Computed mean nearest-neighbour distance and maximum zone-centre phonon frequency without LO shift in crystals of three elements

This table holds the mean nearest-neighbour distance and maximum zone-centre phonon frequency without LO shift of 9 crystals of three elements. All values were computed in the unnamed plane-wave code at the r2SCAN level.

| crystal | structure | mean nearest-neighbour distance (Å) | max. phonon at Γ, no LO shift (cm⁻¹) |
|---|---|---|---|
| LaBO3 | Pnma | 1.586 | 1377.93 |
| LaVO4 | I4_1/amd | 1.838 | 883.82 |
| ThCo2H2 | P6/mmm | 1.949 | 1208.11 |
| ZrHfO4 | P2_1/c | 2.091 | 789.67 |
| Sn2SN2 | P6_3/mmc | 2.266 | 589.68 |
| SiGe4Sn | P3m1 | 2.462 | 389.33 |
| AlCuPt | P3m1 | 2.549 | 350.64 |
| Ti3TaGe2 | I4mm | 2.629 | 370.91 |
| ZnCdTe2 | Pmc2_1 | 2.696 | 175.90 |

Crystals with a higher maximum zone-centre phonon frequency without LO shift mostly have a smaller mean nearest-neighbour distance, though not in every case. One case against the tendency: ThCo2H2 has a maximum zone-centre phonon frequency without LO shift of 1208.11 cm⁻¹ and LaVO4 one of 883.82 cm⁻¹, but the mean nearest-neighbour distance of ThCo2H2 (1.949 Å) is larger than that of LaVO4 (1.838 Å). The maximum zone-centre phonon frequency without LO shift ranges from 175.90 cm⁻¹ for ZnCdTe2 up to 1377.93 cm⁻¹ for LaBO3.